## Calculated mean nearest-neighbour distance, minimum optical phonon frequency and shear modulus of crystals that contain palladium

This section reports mean nearest-neighbour distance, minimum optical phonon frequency and shear modulus of 16 crystals that contain palladium, computed with PET-MAD-S 1.6 in UPET.

| crystal | structure | mean nearest-neighbour distance (Å) | min. optical phonon at Γ (cm⁻¹) | shear modulus (GPa) |
|---|---|---|---|---|
| PdSn2Pb2 | P2/c | 2.8455 | 29 | 15 |
| Au3PdSn2 | C2/m | 2.7294 | 26 | 17 |
| Cu2Ag3PdSn2 | Pm | 2.7520 | 65 | 23 |
| CuPd2Sn | P2_1/m | 2.6406 | 51 | 23 |
| LiGaPdH6 | P-31c | 1.7770 | -83 | 29 |
| PdPt4 | R-3m | 2.7749 | 30 | 32 |
| PdPt4 | C2/m | 2.7577 | 68 | 34 |
| Pd2Pt4Si3 | Amm2 | 2.4374 | 39 | 34 |
| LaAl3Pd | I4mm | 2.6339 | 88 | 36 |
| GaPd2Sb | Pmn2_1 | 2.5872 | 73 | 37 |
| PdPtSi | Amm2 | 2.4461 | 44 | 40 |
| BaPd2GeP | P4mm | 2.7074 | 103 | 40 |
| ZnAl4Pd | R-3m | 2.5313 | 95 | 52 |
| V3InCu3Pd | P4mm | 2.6157 | 106 | 56 |
| PdPtSi2 | P2_1/m | 2.4341 | 58 | 69 |
| Co2PdPtO4 | P2/m | 1.9183 | 119 | 104 |

At the upper end of the shear modulus range is Co2PdPtO4 with 104 GPa. At the lower end is PdSn2Pb2 with 15 GPa. A higher minimum optical phonon frequency mostly goes with a higher shear modulus in this set. Cu2Ag3PdSn2 and Pd2Pt4Si3 do not follow this tendency. Cu2Ag3PdSn2 has the higher minimum optical phonon frequency (65 cm⁻¹ against 39 cm⁻¹), but its shear modulus (23 GPa) is lower than that of Pd2Pt4Si3 (34 GPa). For the 4 crystals in the table that contain tin, the shear modulus averages 20 GPa. The remaining crystals average 47 GPa.

Where the table lists a negative phonon frequency, that frequency is imaginary, and the corresponding structure is not stable in this form.